### Electron affinity and minimum direct gap for a set of films that contain antimony

Each of the 8 films that contain antimony in the table was calculated with r2SCAN+rVV10 using the unnamed plane-wave code, and the columns give their electron affinity and minimum direct gap. Before these calculations, the structures were relaxed with a different method, PBEsol.

| crystal | crystal structure | film | electron affinity (eV) | minimum direct gap (eV) |
|---|---|---|---|---|
| AlGa4SbAs4(010) | Cm | 8.1 Å | 4.04 | 1.16 |
| Al2GaSb3(11-20) | P3m1 | 10.9 Å | 4.28 | 1.09 |
| Ga5Sb3AsN(100) | – | 8 Å, N at the surface | 3.95 | 1.02 |
| Ga5Sb3AsP(100) | – | 8 Å, P at the surface | 3.98 | 1.02 |
| Ga5Sb3As2(100) | – | 8 Å, As at the surface | 3.96 | 0.96 |
| AlGaInSb2P(110) | C222_1 | 17.2 Å | 3.73 | 0.95 |
| GeSnSb2Te5(010) | Cm | 12.2 Å | 4.02 | 0.59 |
| Al3Ga2Sb5(100) | C2 | 9.7 Å | 4.15 | 0.59 |

If the crystals are sorted by minimum direct gap, their electron affinity shows no clear pattern. The mean minimum direct gap is 1.04 eV for the 4 crystals that contain arsenic and 0.80 eV for all other crystals in the table.